Calculations with PBEsol in GPAW 26.7.0 gave the lattice parameter a, density of states near the Fermi level and density of the 9 crystals of space group Fm-3m that contain sulfur listed here. The mean atomic mass was not a result of the calculations. It followed directly from the formula.

| crystal | a (Å) | mean atomic mass (u) | DOS within 0.2 eV of the Fermi level (states/eV per atom) | density (g/cm³) |
|---|---|---|---|---|
| NaSr2OsS6 | 9.590 | 58 | 0.88 | 4.4 |
| NaSr2NbS6 | 9.785 | 48 | 0.79 | 3.4 |
| ScPb2BiS6 | 9.988 | 86 | 0.61 | 5.7 |
| ScPb2AsS6 | 9.573 | 73 | 0.55 | 5.5 |
| ScPb2PS6 | 9.357 | 68 | 0.46 | 5.5 |
| Ba2NiWS6 | 9.393 | 71 | 0.41 | 5.7 |
| La2HfCuS6 | 9.435 | 71 | 0.29 | 5.6 |
| La2TiCuS6 | 9.249 | 58 | 0.29 | 4.9 |
| La2ZrCuS6 | 9.447 | 62 | 0.29 | 4.9 |

- At 9.988 Å, ScPb2BiS6 showed the largest lattice parameter a of the table. La2TiCuS6 showed the smallest lattice parameter a, at 9.249 Å.
- As a tendency, the density of states near the Fermi level was higher for crystals with a larger lattice parameter a.
- La2ZrCuS6 and ScPb2PS6 did not follow this tendency. La2ZrCuS6 had the larger lattice parameter a of the two (9.447 Å against 9.357 Å), but its density of states near the Fermi level of 0.29 states/eV per atom was lower than the 0.46 states/eV per atom of ScPb2PS6.
- Although NaSr2OsS6 and ScPb2AsS6 were nearly matched in lattice parameter a (9.590 Å against 9.573 Å), the density of states near the Fermi level came out at 0.88 states/eV per atom for NaSr2OsS6 and 0.55 states/eV per atom for ScPb2AsS6.
- For La2TiCuS6 9.249 Å, La2ZrCuS6 9.447 Å, La2HfCuS6 9.435 Å, in which one element moved down its group, the lattice parameter a did not follow a single direction.
- Of the entries, 3 contain lanthanum. Their mean lattice parameter a was 9.377 Å, compared with 9.614 Å for the others.